For each of 18 crystals that contain nickel, the workflow calculated the volume per atom, density and formation energy with PET-OMat-S, using UPET. The results are collected in the following table.

| crystal | volume per atom (Å³) | density (g/cm³) | formation energy (eV/atom) |
|---|---|---|---|
| NiAuSn6Bi2 (P2) | 26.03 | 8.84 | -0.05 |
| In3Ni3Sn2 (Pm) | 19.46 | 8.08 | -0.04 |
| Ni3AuSn4 (P2/m) | 18.85 | 9.34 | -0.23 |
| Ni2HgSn (P-6m2) | 17.60 | 10.30 | -0.08 |
| NaFeNiAs2 (I-4m2) | 17.50 | 5.45 | -0.31 |
| Ni3IrSn4 (R3m) | 17.49 | 10.00 | -0.10 |
| HfNiSi2Ge2 (C2) | 15.72 | 7.72 | -0.08 |
| ZrNi2Sn (Heusler) | 15.63 | 8.69 | -0.52 |
| Zn2Al8NiCu (P422) | 15.29 | 4.24 | -0.13 |
| LaNi5 (P6/mmm) | 14.20 | 8.43 | -0.28 |
| Ni2IrSi6 (Immm) | 14.04 | 6.28 | -0.42 |
| Mn5Ni2Pt3 (P4/mmm) | 13.90 | 11.67 | -0.25 |
| NbNi3 (I4/mmm) | 12.39 | 9.01 | -0.27 |
| CoNi2Pd (F-43m) | 12.20 | 9.62 | 0.16 |
| Fe2CoNi4Pd (Pmmm) | 11.67 | 9.10 | -0.05 |
| Fe2Ni (CdI2 type) | 11.45 | 8.23 | 0.04 |
| Li4GaNi5 (P4/m) | 11.18 | 5.81 | -0.05 |
| Co4NiPt3B4 (Amm2) | 10.26 | 12.45 | -0.10 |

The formation energy gives little indication of the volume per atom here, since the two do not follow each other in any clear way. Among all entries, CoNi2Pd shows the highest formation energy and ZrNi2Sn the lowest formation energy, with values of 0.16 eV/atom and -0.52 eV/atom respectively. If the crystals that contain cobalt are taken separately, their 3 values of formation energy average 0.00 eV/atom, whereas the others average -0.18 eV/atom.